I calculated the distance to the site's neighbours, change in volume per atom and density of states near the Fermi level of 7 point defects in crystals that contain lead with LDA, using GPAW 26.7.0, and the table lists the results.

| crystal | crystal structure | defect | mean distance to neighbours (Å) | change in volume (%) | DOS within 0.4 eV of the Fermi level (states/eV per atom) |
|---|---|---|---|---|---|
| Si3Sn2Pb3 | P3m1 | 16.7% P | 2.591 | 0.601 | 0.2 |
| TaPbS2 | P6_3/mmc | Bi-doped, cell of 32 atoms | 2.845 | 0.103 | 0.3 |
| ZrTaPb2O6 | P4/mmm | 16.7% N | 2.052 | -0.150 | 0.0 |
| Ge6SnPb | P3m1 | Ga-doped, cell of 32 atoms | 2.497 | -0.343 | 0.1 |
| ZrTiPb2 | Pmma | 25% W | 3.125 | -0.604 | 0.7 |
| TlPb | R-3m | 25% Ga | 3.369 | -3.045 | 0.4 |
| Ge8Pb3C | Pm | 12.5% P | 2.384 | -4.400 | 0.3 |

- A higher density of states near the Fermi level mostly goes with a larger distance to the site's neighbours in this table.
- Compare Ge8Pb3C with 12.5% P and Si3Sn2Pb3 with 16.7% P. Although the density of states near the Fermi level of Ge8Pb3C with 12.5% P (0.3 states/eV per atom) is higher than that of Si3Sn2Pb3 with 16.7% P (0.2 states/eV per atom), the distance to the site's neighbours of Ge8Pb3C with 12.5% P (2.384 Å) is smaller than that of Si3Sn2Pb3 with 16.7% P (2.591 Å).
- I find the highest density of states near the Fermi level for ZrTiPb2 with 25% W and the lowest for ZrTaPb2O6 with 16.7% N, at 0.7 states/eV per atom and 0.0 states/eV per atom respectively.